The values in the table were not taken from experiment but calculated with HSE06 in VASP 6.6.1: they gave the band gaps of 9 crystals that contain cadmium. We took the crystal structures as previously relaxed with PBE. Unlike the other columns, the mean atomic mass was not calculated but taken from the chemical formula. The calculations said nothing about whether every one of these crystals can be synthesised. Some are known only as predictions.

| crystal | structure | mean atomic mass (u) | band gap (eV) |
|---|---|---|---|
| MgCdWMoO8 | P2 | 45.37 | 4.012 |
| Sc2CdS4 | spinel | 47.22 | 2.000 |
| MgCd2O3 | P3m1 | 49.52 | 1.607 |
| RbCdF3 | cubic perovskite | 50.97 | 5.160 |
| Zn2Cd2SeS3 | Pm | 66.34 | 1.950 |
| Cd5HgSe3S3 | Pm | 91.31 | 1.325 |
| MnCdTe2 | R3m | 105.64 | 1.492 |
| Cd5Te4S | R3m | 110.45 | 1.055 |
| ZnCd2HgTe2Se2 | Pm | 112.99 | 0.793 |

In this set, the band gap ranged from 0.793 eV for ZnCd2HgTe2Se2 to 5.160 eV for RbCdF3. When the crystals were compared by band gap and by mean atomic mass, a larger band gap was mostly matched by a lower mean atomic mass. For RbCdF3 compared with Sc2CdS4, the tendency was reversed. The band gap was 5.160 eV against 2.000 eV, while the mean atomic mass was 50.97 u against 47.22 u, so RbCdF3 had the larger band gap and still the higher mean atomic mass. The 3 crystals that contain tellurium had a mean band gap of 1.113 eV, against 2.676 eV for the rest.